# Data on crystals of four elements: net spin moments per atom

The following data cover 10 crystals of four elements. Their net spin moments per atom were calculated with r2SCAN+D3(BJ), using the unnamed code. Before these calculations, the crystal structures were relaxed with r2SCAN. The column of mean atomic mass follows directly from each formula rather than from the calculations.

```
crystal	structure	mean atomic mass (u)	net moment per atom (μB)
Cs2TlMoF6	Fm-3m	68.0	0.30
Ba2GaOsO6	Fm-3m	63.1	0.30
Sr2GaOsO6	Fm-3m	53.1	0.30
ZrVSiC	R3m	45.6	0.19
HfTiMo2O8	P2/m	45.5	0.33
Ba2SrV3O9	P-3m1	43.9	0.20
Ca2GaOsO6	Fm-3m	43.6	0.30
HfTi2VO8	Pmm2	37.8	0.08
ZrTi2VN4	C2/m	36.7	0.18
Zn2CuAs2O8	P-1	36.3	0.08
```

Averaged over the 4 crystals that contain vanadium, the net spin moment per atom is 0.16 μB. For the others the mean is 0.27 μB. The net spin moments per atom and mean atomic masses broadly rise together: crystals with a larger net spin moment per atom mostly show a higher mean atomic mass. Ca2GaOsO6 is an exception: its net spin moment per atom is larger than that of ZrVSiC (0.30 μB against 0.19 μB), yet its mean atomic mass is lower (43.6 u against 45.6 u).